We calculated the mean nearest-neighbour distance and surface energy of 13 films with (001) faces that contain palladium with MACE-MPA-0, using MACE 0.3.16. The results are summarized in the table.

```json
[
  {"crystal": "NiPdGe(001)", "crystal structure": "P4/nmm", "film": "18.9 Å", "mean nearest-neighbour distance (Å)": 2.448, "surface energy (J/m²)": 1.19},
  {"crystal": "NiPd(001)", "crystal structure": "C2/m", "film": "13.0 Å", "mean nearest-neighbour distance (Å)": 2.527, "surface energy (J/m²)": 1.73},
  {"crystal": "Pd3Pt2(001)", "crystal structure": "Immm", "film": "13.9 Å", "mean nearest-neighbour distance (Å)": 2.757, "surface energy (J/m²)": 1.76},
  {"crystal": "CoPdGe2(001)", "crystal structure": "P2_1", "film": "14.6 Å", "mean nearest-neighbour distance (Å)": 2.436, "surface energy (J/m²)": 0.85},
  {"crystal": "Ni3Pd2(001)", "crystal structure": "Immm", "film": "6.8 Å", "mean nearest-neighbour distance (Å)": 2.509, "surface energy (J/m²)": 1.56},
  {"crystal": "PdSe2(001)", "crystal structure": "Pa-3", "film": "12.5 Å", "mean nearest-neighbour distance (Å)": 2.468, "surface energy (J/m²)": 0.19},
  {"crystal": "Pd2Pt3(001)", "crystal structure": "C2/m", "film": "8.7 Å", "mean nearest-neighbour distance (Å)": 2.729, "surface energy (J/m²)": 1.91},
  {"crystal": "CoPd(001)", "crystal structure": "C2/m", "film": "17.5 Å", "mean nearest-neighbour distance (Å)": 2.529, "surface energy (J/m²)": 1.70},
  {"crystal": "PdPtSi2(001)", "crystal structure": "P2_1/m", "film": "6.1 Å", "mean nearest-neighbour distance (Å)": 2.432, "surface energy (J/m²)": 1.27},
  {"crystal": "Pd3Ir2(001)", "crystal structure": "Immm", "film": "13.6 Å", "mean nearest-neighbour distance (Å)": 2.712, "surface energy (J/m²)": 1.75},
  {"crystal": "Ti2Pd3(001)", "crystal structure": "Cmcm", "film": "6.9 Å", "mean nearest-neighbour distance (Å)": 2.641, "surface energy (J/m²)": 1.44},
  {"crystal": "Al6Ni5Pd(001)", "crystal structure": "C2/m", "film": "18.4 Å", "mean nearest-neighbour distance (Å)": 2.490, "surface energy (J/m²)": 1.53},
  {"crystal": "NiPd3(001)", "crystal structure": "C2/c", "film": "6.6 Å", "mean nearest-neighbour distance (Å)": 2.635, "surface energy (J/m²)": 1.41}
]
```

In most cases, a crystal whose surface energy is higher also has a larger mean nearest-neighbour distance. Compare NiPd(001) with Ti2Pd3(001): the surface energy is 1.73 J/m² for NiPd(001) and 1.44 J/m² for Ti2Pd3(001), so NiPd(001) has the higher surface energy. Its mean nearest-neighbour distance, however, is smaller, 2.527 Å against 2.641 Å. Among these crystals, Pd3Pt2(001) has the largest mean nearest-neighbour distance (2.757 Å) and PdPtSi2(001) the smallest (2.432 Å).